**Density of states near the Fermi level and formation energy across crystals that contain aluminium**

Calculations with PBE, run in VASP, supply the density of states near the Fermi level and formation energy of the 11 crystals that contain aluminium in the table. The mean atomic mass in the table follows from the formula and not from the calculations.

```json
[
  {"crystal": "Ti4AlInP2 (P-6m2)", "DOS within 0.2 eV of the Fermi level (states/eV per atom)": 0.45, "formation energy (eV/atom)": -0.717, "mean atomic mass (u)": 49.4},
  {"crystal": "Al2In2CoAu (R-3m)", "DOS within 0.2 eV of the Fermi level (states/eV per atom)": 0.52, "formation energy (eV/atom)": -0.209, "mean atomic mass (u)": 89.9},
  {"crystal": "Mn3Al (I4/mmm)", "DOS within 0.2 eV of the Fermi level (states/eV per atom)": 0.92, "formation energy (eV/atom)": -0.160, "mean atomic mass (u)": 47.9},
  {"crystal": "TiAlCoW (Pmmm)", "DOS within 0.2 eV of the Fermi level (states/eV per atom)": 1.07, "formation energy (eV/atom)": -0.144, "mean atomic mass (u)": 79.4},
  {"crystal": "KScAl2Au2 (Cm)", "DOS within 0.2 eV of the Fermi level (states/eV per atom)": 0.61, "formation energy (eV/atom)": -0.253, "mean atomic mass (u)": 88.7},
  {"crystal": "TiVAl2 (P4/mmm)", "DOS within 0.2 eV of the Fermi level (states/eV per atom)": 0.78, "formation energy (eV/atom)": -0.313, "mean atomic mass (u)": 38.2},
  {"crystal": "Al3CuPtRh (P4mm)", "DOS within 0.2 eV of the Fermi level (states/eV per atom)": 0.37, "formation energy (eV/atom)": -0.740, "mean atomic mass (u)": 73.7},
  {"crystal": "Ta3Al2W3 (R32)", "DOS within 0.2 eV of the Fermi level (states/eV per atom)": 0.86, "formation energy (eV/atom)": -0.105, "mean atomic mass (u)": 143.5},
  {"crystal": "Al2Au (antifluorite)", "DOS within 0.2 eV of the Fermi level (states/eV per atom)": 0.31, "formation energy (eV/atom)": -0.441, "mean atomic mass (u)": 83.6},
  {"crystal": "Al2SnPbO6 (P4/mmm)", "DOS within 0.2 eV of the Fermi level (states/eV per atom)": 0.22, "formation energy (eV/atom)": -1.846, "mean atomic mass (u)": 47.6},
  {"crystal": "Al3Pt (P4/mmm)", "DOS within 0.2 eV of the Fermi level (states/eV per atom)": 0.33, "formation energy (eV/atom)": -0.464, "mean atomic mass (u)": 69.0}
]
```

Al2SnPbO6 has the lowest formation energy of the set and Ta3Al2W3 the highest, with -1.846 eV/atom and -0.105 eV/atom. A higher formation energy usually goes with a higher density of states near the Fermi level, although the trend is not strict.

Al2In2CoAu and TiVAl2 run against this trend: Al2In2CoAu has the higher formation energy (-0.209 eV/atom against -0.313 eV/atom), yet its density of states near the Fermi level is lower, 0.52 states/eV per atom against 0.78 states/eV per atom. We also find the reverse behaviour for Al2Au and Ti4AlInP2: the formation energy of Al2Au (-0.441 eV/atom) is higher than that of Ti4AlInP2 (-0.717 eV/atom), but the density of states near the Fermi level of Al2Au (0.31 states/eV per atom) is lower than that of Ti4AlInP2 (0.45 states/eV per atom).